For 6 films that contain niobium, the table reports the mean nearest-neighbour distance, ionisation energy and surface energy. All entries come from PBE calculations that we run in Quantum ESPRESSO.

\begin{tabular}{lrrrrr}
\hline
crystal & crystal structure & film & mean nearest-neighbour distance (Å) & ionisation energy (eV) & surface energy (J/m²) \\
\hline
NbN(110) & I4\_1md & 7.2 Å & 2.14 & 2.809 & 2.72 \\
TaNbO5(100) & Pmn2\_1 & 3.9 Å & 1.86 & 6.778 & 0.52 \\
LaNbO4(001) & I4\_1/a & 14.7 Å & 1.97 & 6.916 & 0.62 \\
ScNbO4(001) & I4\_1/a & 5.3 Å & 1.92 & 7.114 & 0.56 \\
YNbO4(001) & P2/c & 8.0 Å & 1.95 & 7.178 & 0.80 \\
Li2TaNbO6(010) & Amm2 & 6.6 Å & 1.88 & 7.754 & 0.11 \\
\hline
\end{tabular}

The mean nearest-neighbour distance and the surface energy follow a common trend: where the mean nearest-neighbour distance is larger, the surface energy is usually higher too. Compared with YNbO4(001), LaNbO4(001) has a larger mean nearest-neighbour distance (1.97 Å against 1.95 Å), yet a lower surface energy (0.62 J/m² against 0.80 J/m²), contrary to the trend.